For 9 crystals of space group Pmn2_1 that contain silicon, the mean nearest-neighbour distance and lattice parameter b were calculated with optB88-vdW, using SIESTA. The results are given in the table below. Unlike the other columns, the mean atomic mass is not calculated but taken from the formula.

```
crystal    mean atomic mass (u)  mean nearest-neighbour distance (Å)   b (Å)
NiPtSi2                   77.49                                2.379  5.4657
NiIrSi2                   76.77                                2.378  5.3139
NiPdSi2                   55.32                                2.371  5.4973
Ni2SiGe                   54.53                                2.335  5.3794
Cu2HgSiO4                 52.47                                1.831  5.1849
TiNiSiGe                  51.82                                2.422  5.7808
ScNbSi2                   48.51                                2.556  6.9880
CoNiSi2                   43.45                                2.290  5.2273
ScVSi2                    38.02                                2.504  6.7875
```

Crystals with a larger lattice parameter b tend to have a larger mean nearest-neighbour distance as well. An exception is found in NiPdSi2 and NiPtSi2: although the lattice parameter b of NiPdSi2 is larger (5.4973 Å against 5.4657 Å), its mean nearest-neighbour distance is smaller than that of NiPtSi2 (2.371 Å against 2.379 Å). Of all crystals listed, ScNbSi2 has the largest lattice parameter b (6.9880 Å), while Cu2HgSiO4 has the smallest (5.1849 Å).